**Sheets that contain iodine: electron affinity, ionisation energy and minimum direct gap**

Here we have 8 sheets that contain iodine, and for each one the electron affinity, ionisation energy and minimum direct gap were calculated with r2SCAN+rVV10, using VASP. The geometries used here come from an earlier relaxation with r2SCAN+D3(BJ).

| crystal | form | electron affinity (eV) | ionisation energy (eV) | minimum direct gap (eV) |
|---|---|---|---|---|
| InTeI | 2 layers | 4.6 | 6.09 | 1.73 |
| ThTe2I2 | 2 layers | 4.3 | 5.66 | 1.40 |
| MgZnI4 | 2 layers | 4.1 | 6.54 | 2.70 |
| SbAsI6 | single layer | 4.0 | 6.23 | 2.34 |
| ZrIN | 2 layers | 4.4 | 6.15 | 1.71 |
| SnPbI6 | 2 layers | 5.4 | 6.40 | 1.12 |
| PbI2 | 2 layers | 3.8 | 6.60 | 2.85 |
| LaIO | 2 layers | 3.0 | 6.83 | 3.83 |

Of all the crystals here, the minimum direct gap is largest for LaIO (3.83 eV) and smallest for SnPbI6 (1.12 eV). On the whole, the larger the minimum direct gap, the smaller the electron affinity, as a rule rather than without fail. An exception is InTeI: its minimum direct gap is larger than that of ThTe2I2 (1.73 eV against 1.40 eV), yet its electron affinity is larger (4.6 eV against 4.3 eV).